Point defects in crystals that contain platinum compared by outward shift of the neighbours, maximum shift of a host atom and gap between filled and empty levels

This table covers 8 point defects in crystals that contain platinum and gives outward shift of the neighbours, maximum shift of a host atom and gap between filled and empty levels for each. The values come from GFN1-xTB calculations run in tblite 0.8.0.

| crystal | crystal structure | defect | mean outward shift of neighbours (Å) | max. shift of a host atom (Å) | gap between filled and empty levels (eV) |
|---|---|---|---|---|---|
| PtS2 | – | Pt vacancy, sheet, cell of 35 atoms | -0.3 | 0.7 | 0.794 |
| PtSe2 | – | Se-on-Pt antisite, sheet, cell of 36 atoms | 0.0 | 0.0 | 1.083 |
| PtSeS | – | S-on-Se antisite, sheet, cell of 36 atoms | 0.0 | 0.0 | 1.259 |
| PtS | P4_2/mmc | Pt vacancy, −0.75% biaxial strain in the (001) plane, cell of 31 atoms | -0.3 | 0.4 | 0.037 |
| Pt4SeS7 | – | S vacancy (site 3 of 3), sheet, cell of 35 atoms | -0.2 | 0.2 | 0.826 |
| Pt4Se7S | – | Pt vacancy (site 3 of 3), sheet, cell of 23 atoms | -0.2 | 0.8 | 0.506 |
| Pt3Se5S | – | Pt-on-Se antisite (site 3 of 5), sheet, cell of 27 atoms | 0.0 | 0.0 | 1.113 |
| Zr3PtS8 | R-3m | Pt-on-Zr antisite, cell of 24 atoms | 0.0 | 0.1 | 0.205 |

Where the maximum shift of a host atom is larger, the gap between filled and empty levels is mostly smaller. Exceptions exist. Take the Pt vacancy in PtS2: its maximum shift of a host atom, 0.7 Å, is larger than that of the Pt-on-Zr antisite in Zr3PtS8, 0.1 Å. Yet its gap between filled and empty levels, 0.794 eV, is larger than that of the Pt-on-Zr antisite in Zr3PtS8, 0.205 eV. Averaged over the 5 crystals that contain selenium, the gap between filled and empty levels is 0.957 eV. Over all other crystals it is 0.345 eV.